Crystals that contain oxygen: bulk modulus and volume per atom

For 8 crystals that contain oxygen, we calculated the bulk modulus and volume per atom with HSE06 in the unnamed plane-wave code, and the results are gathered in the table below.

```
crystal   structure  bulk modulus (GPa)  volume per atom (Å³)
GaIrO4       I4_1md                 256                10.184
ScWO4          Cmmm                 227                11.496
GdGa3O6          R3                 184                10.724
Y2O3           Pnma                 151                12.735
Zn2SeO        P-4m2                  92                16.634
La3MgO        Pm-3m                  57                26.957
Ca3GaO        Pm-3m                  53                22.082
SbNO     I2_12_12_1                  25                20.547
```

The largest volume per atom in the table belongs to La3MgO (26.957 Å³). The smallest volume per atom belongs to GaIrO4 (10.184 Å³). There is a general tendency for the volume per atom to be smaller in crystals whose bulk modulus is higher. Compare La3MgO with SbNO. Although the bulk modulus of La3MgO (57 GPa) is higher than that of SbNO (25 GPa), the volume per atom of La3MgO (26.957 Å³) is larger than that of SbNO (20.547 Å³).